### Calculation record: bulk modulus and Poisson's ratio of crystals of space group Cm

The table lists the calculated bulk modulus and Poisson's ratio of 11 crystals of space group Cm. All values were obtained with PET-OMat-S in UPET 0.3.1.

```
crystal	bulk modulus (GPa)	Poisson's ratio
GaSb2AsP2	18.9	0.26
AlIn4Sb5	40.0	0.29
In2AuSb3	41.2	0.44
AlGa2InSb4	42.8	0.26
Al5GaSb3P3	58.1	0.27
Al5Ga3As5N3	75.5	0.27
Al3Ga2As2N3	83.0	0.33
Si3Sn2C3	116.6	0.25
YSc3GaN5	170.5	0.29
V2Mo2Si7Ge	180.9	0.20
CrNi10W	207.4	0.33
```

The Poisson's ratio and the bulk modulus appear unrelated in these data.

Calculations of this kind do not show whether all of these crystals can be made. Some exist only on paper.